Below are the densities of states near the Fermi level of 11 crystals of space group P-6m2. The calculations used optB88-vdW as implemented in CP2K. Before the calculations, each structure was relaxed using rev-vdW-DF2. The mean atomic mass is not a calculated result. It follows directly from the formula.

```
crystal   mean atomic mass (u)  DOS within 0.2 eV of the Fermi level (states/eV per atom)
CaSiN2                      24                                                      0.791
SiGeN2                      32                                                      0.473
SrSiN2                      36                                                      0.514
BaSiN2                      48                                                      0.424
SiPbN2                      66                                                      0.586
TaWS4                       82                                                      0.398
WMoP2Br2                    84                                                      1.004
TaWSe4                     113                                                      0.431
ReWSe4                     114                                                      0.633
TaWTe4                     146                                                      0.510
ReWTe4                     147                                                      0.596
```

Sorting the rows by mean atomic mass leaves the density of states near the Fermi level without any recognisable pattern.